Calculated density of states near the Fermi level and mean nearest-neighbour distance of crystals of four elements

Set: 10 crystals of four elements. Quantities: density of states near the Fermi level and mean nearest-neighbour distance. Source: rVV10 calculations in the unnamed plane-wave code.

| crystal | DOS within 0.2 eV of the Fermi level (states/eV per atom) | mean nearest-neighbour distance (Å) |
|---|---|---|
| AlBCS (P3m1) | 0.29 | 1.993 |
| Si3Ge2Sn2C3 (P3m1) | 0.15 | 2.135 |
| AlBTeC (P3m1) | 0.28 | 2.198 |
| AlInSbN (Cm) | 0.25 | 2.198 |
| VPtSnS6 (Cm) | 0.45 | 2.439 |
| ReSnSe2S2 (Cm) | 0.48 | 2.489 |
| ReWTe2S2 (P3m1) | 0.52 | 2.548 |
| PtMoTe2S2 (P3m1) | 0.58 | 2.571 |
| WMoSb2Cl2 (P-6m2) | 0.91 | 2.716 |
| HfSnTe2Se2 (P3m1) | 0.29 | 2.822 |

In most cases, where the density of states near the Fermi level is higher, the mean nearest-neighbour distance is larger. ReWTe2S2 goes against this. Its density of states near the Fermi level is higher than that of HfSnTe2Se2 (0.52 states/eV per atom against 0.29 states/eV per atom). Yet its mean nearest-neighbour distance is smaller (2.548 Å against 2.822 Å). The density of states near the Fermi level is highest for WMoSb2Cl2 and lowest for Si3Ge2Sn2C3. The two values are 0.91 states/eV per atom and 0.15 states/eV per atom.

Whether each crystal can be made is not known from these calculations. Some are paper structures only.